# Density of states near the Fermi level and outward shift of the neighbours for a set of point defects in crystals that contain magnesium

We have now completed LDA calculations in VASP 6.6.1 for 13 point defects in crystals that contain magnesium, and the table below gives the resulting density of states near the Fermi level and outward shift of the neighbours for each of them.

```
crystal,crystal structure,defect,DOS within 0.4 eV of the Fermi level (states/eV per atom),mean outward shift of neighbours (Å)
Mg2PtSi,P6_3/mmc,"Mg vacancy, cell of 31 atoms",0.204,-0.17
Mg17Al6Tl6,C2,"Tl vacancy (next to 1 Al, 9 Mg and 2 Tl), cell of 28 atoms",0.374,-0.14
LiMg2Ga,Heusler,"Li vacancy, cell of 31 atoms",0.210,-0.10
Mg4P2Se,P4/mmm,"P-on-Se antisite, cell of 28 atoms",0.483,-0.08
Mg2Cu3Ag,R-3m,"Cu-on-Ag antisite, cell of 24 atoms",0.373,-0.08
Mg3Hf3Tl2,Amm2,"Mg vacancy (site 2 of 2), cell of 31 atoms",0.662,-0.07
SrMg4Ti,P-6m2,"Ti-on-Mg antisite (next to 6 Mg), cell of 36 atoms",1.037,-0.05
MgAg,R-3m,"Mg vacancy, cell of 31 atoms",0.321,-0.05
Mg2Sn,P-62m,"Mg vacancy (next to 6 Mg and 6 Sn), cell of 35 atoms",0.440,-0.04
Li4Mg3Cd,R-3m,"Li vacancy (next to 1 Cd, 6 Li and 7 Mg), cell of 31 atoms",0.377,-0.03
MgAl2,P-3m1,"Al vacancy, cell of 26 atoms",0.384,-0.01
MgCuO2,I4_1/amd,"Cu vacancy, cell of 31 atoms",0.361,0.16
MgB2,P6/mmm,"B vacancy, cell of 23 atoms",0.198,0.31
```

The outward shift of the neighbours ranges from -0.17 Å for the Mg vacancy in Mg2PtSi up to 0.31 Å for the B vacancy in MgB2. No consistent trend links the density of states near the Fermi level to the outward shift of the neighbours across these crystals.